**Calculated product of resistivity and mean free path, Drude plasma energy and lattice parameter a of crystals of the Cu3Au type**

Below are 8 crystals of the Cu3Au type with their product of resistivity and mean free path, Drude plasma energy and lattice parameter a. The values come from PBEsol calculations in VASP 6.6.1.

| crystal | resistivity × mean free path (×10⁻¹⁶ Ω m²) | Drude plasma energy (eV) | a (Å) |
|---|---|---|---|
| PtIr3 | 3.6 | 9.421 | 3.85 |
| Rh3Ru | 3.9 | 8.880 | 3.77 |
| Co3Rh | 4.9 | 6.713 | 3.57 |
| FeAg3 | 8.6 | 6.295 | 3.98 |
| LuAl3 | 12.4 | 6.110 | 4.16 |
| ScAl3 | 13.1 | 5.752 | 4.07 |
| Ag3Rh | 9.0 | 5.277 | 3.98 |
| VPt3 | 8.6 | 4.549 | 3.87 |

LuAl3 has the largest lattice parameter a in the table (4.16 Å) and Co3Rh the smallest (3.57 Å). The product of resistivity and mean free path and the lattice parameter a tend to rise together. Compare Co3Rh with PtIr3: the product of resistivity and mean free path is 4.9 ×10⁻¹⁶ Ω m² and 3.6 ×10⁻¹⁶ Ω m² respectively, so Co3Rh has the larger product of resistivity and mean free path, yet its lattice parameter a is smaller (3.57 Å against 3.85 Å). The 3 crystals that contain rhodium have a mean lattice parameter a of 3.77 Å. The others average 3.99 Å.